Calculated maximum shift of a host atom, density of states near the Fermi level and defect formation energy of point defects in crystals that contain aluminium

Below are 9 point defects in crystals that contain aluminium with their maximum shift of a host atom, density of states near the Fermi level and defect formation energy, as calculated in the unnamed plane-wave code with PBE.

| crystal | crystal structure | defect | max. shift of a host atom (Å) | DOS within 0.4 eV of the Fermi level (states/eV per atom) | defect formation energy (eV) |
|---|---|---|---|---|---|
| AlIn2SbP2 | I4mm | H interstitial, cell of 31 atoms | 1.85 | 0.250 | -0.187 |
| AlGaAsN | P3m1 | H interstitial, cell of 37 atoms | 0.79 | 0.153 | -0.043 |
| Al3AsN2 | Imm2 | As-on-Al antisite (4-fold site), cell of 30 atoms | 0.31 | 0.111 | 2.514 |
| Al3In | R-3m | H interstitial, −1.5% biaxial strain in the (111) plane, cell of 37 atoms | 0.21 | 0.429 | 0.585 |
| Al6CoIr5 | Cmmm | Ir vacancy (site 2 of 3), cell of 35 atoms | 0.14 | 0.286 | 1.531 |
| Al5Mo | R-3c | Al vacancy (next to 9 Al and 3 Mo), cell of 47 atoms | 0.14 | 0.214 | 1.168 |
| Al2CuAg | P2/m | Cu vacancy, cell of 31 atoms | 0.12 | 0.355 | 0.648 |
| Ti2AlN3 | C2/m | N vacancy (site 3 of 4), cell of 35 atoms | 0.11 | 0.284 | 2.709 |
| Al4CoCu2Ir | Cmm2 | Co vacancy, cell of 31 atoms | 0.10 | 0.188 | 2.133 |

On the whole, the defect formation energy and the maximum shift of a host atom move in opposite directions: a higher defect formation energy tends to come with a smaller maximum shift of a host atom. The As-on-Al antisite in Al3AsN2 and the Cu vacancy in Al2CuAg do not follow this. The defect formation energy of the As-on-Al antisite in Al3AsN2 is higher (2.514 eV versus 0.648 eV), but its maximum shift of a host atom of 0.31 Å is larger than the 0.12 Å of the Cu vacancy in Al2CuAg. In terms of maximum shift of a host atom, the Co vacancy in Al4CoCu2Ir sits at the low end with 0.10 Å and the H interstitial in AlIn2SbP2 at the high end with 1.85 Å. For the defect energies, atoms are exchanged with the pure elements, and the defects carry no charge.